## Crystals that contain gallium: mean nearest-neighbour distance and density

The mean nearest-neighbour distance and density listed here for 10 crystals that contain gallium are calculated values (SevenNet-l3i5, SevenNet). The mean atomic mass is given by the formula rather than calculated.

```
crystal	mean nearest-neighbour distance (Å)	density (g/cm³)	mean atomic mass (u)
GaNO4 (P3_221)	1.462	3.8	24.62
ScGaO3 (P6_3/mmc)	1.990	4.8	32.54
Y2AlGaN4 (P3m1)	2.014	4.6	41.32
Ga3InN4 (P3m1)	1.984	6.2	47.50
GaInP2 (P-4m2)	2.449	4.3	61.62
GaInAsP (P3m1)	2.470	4.8	72.61
Al2GaInTe3Se (Immm)	2.848	5.7	87.53
AlGa2Sb3 (P3m1)	2.680	4.9	88.62
Ga4Sb3As (Pmm2)	2.585	5.4	89.89
Ga2Ir (P4/mmm)	2.590	10.4	110.56
```

The density is highest for Ga2Ir (10.4 g/cm³) and lowest for GaNO4 (3.8 g/cm³). A higher density generally goes with a higher mean atomic mass here, though not in every case. An exception: Ga3InN4 has a higher density than AlGa2Sb3 (6.2 g/cm³ against 4.9 g/cm³), yet its mean atomic mass is lower (47.50 u against 88.62 u). Volume per atom: 29.8 Å³ for AlGa2Sb3, 12.8 Å³ for Ga3InN4. This difference is why AlGa2Sb3 is the less dense crystal, although its atoms are heavier.